In this exercise we look at 10 crystals that contain tungsten. Their volume per atom, formation energy and density were calculated with PBEsol, using VASP 6.6.1, and are listed in the table.

```
crystal       structure  volume per atom (Å³)  formation energy (eV/atom)  density (g/cm³)
WSb2               Pnnm                 22.56                        0.36            10.49
NbWSi2           Pmc2_1                 14.60                       -0.34             9.47
YbWSnO6            P4mm                 13.29                       -2.37             7.93
Ta3W2            I4/mmm                 16.76                       -0.09            18.05
Ti2InW           P4/mmm                 17.00                       -0.21             9.63
TiTaWN3             P-6                 10.60                       -1.21            11.87
RuW3              Pm-3n                 15.28                        0.09            17.73
Zr4HfPd2WSi8         Cm                 16.02                       -0.64             7.55
Ta2W3N5              Cm                 10.31                       -0.72            15.83
Hf2NbWO8           Immm                 11.94                       -2.84             8.83
```

For the formation energy, the extremes are WSb2 at 0.36 eV/atom and Hf2NbWO8 at -2.84 eV/atom. On the whole, the volume per atom is larger where the formation energy is higher. Against this tendency, RuW3 has a higher formation energy than Ti2InW (0.09 eV/atom against -0.21 eV/atom) and still a smaller volume per atom (15.28 Å³ against 17.00 Å³).